## Crystals of space group Pm: net spin moment per atom and density of states near the Fermi level

Calculations with PBEsol in GPAW gave the net spin moment per atom and density of states near the Fermi level of the 8 crystals of space group Pm listed here. Mean atomic masses were taken from the formulas and did not come from the calculations.

| crystal | mean atomic mass (u) | net moment per atom (μB) | DOS within 0.2 eV of the Fermi level (states/eV per atom) |
|---|---|---|---|
| CoRu | 80.00 | 0.42 | 1.347 |
| Co3Ag3Sn2 | 92.23 | 0.42 | 0.984 |
| Fe4CoNi | 56.83 | 2.05 | 0.929 |
| Al2Ni2Cu3Pt3 | 94.72 | 0.08 | 0.752 |
| CoNi3Cu2Sn2 | 74.94 | 0.06 | 0.712 |
| ZrIrMo2Si4 | 73.46 | 0.07 | 0.676 |
| Ti3CrCN3 | 31.20 | 0.10 | 0.589 |
| Fe2NiPdB4 | 40.01 | 0.03 | 0.341 |

The calculated density of states near the Fermi level was highest for CoRu (1.347 states/eV per atom) and lowest for Fe2NiPdB4 (0.341 states/eV per atom). Crystals with a larger net spin moment per atom mostly had a higher density of states near the Fermi level as well. One exception was Ti3CrCN3: its net spin moment per atom was larger than that of CoNi3Cu2Sn2 (0.10 μB against 0.06 μB), yet its density of states near the Fermi level was lower (0.589 states/eV per atom against 0.712 states/eV per atom). The mean density of states near the Fermi level was 0.993 states/eV per atom for the 4 crystals that contain cobalt, and 0.590 states/eV per atom for the rest.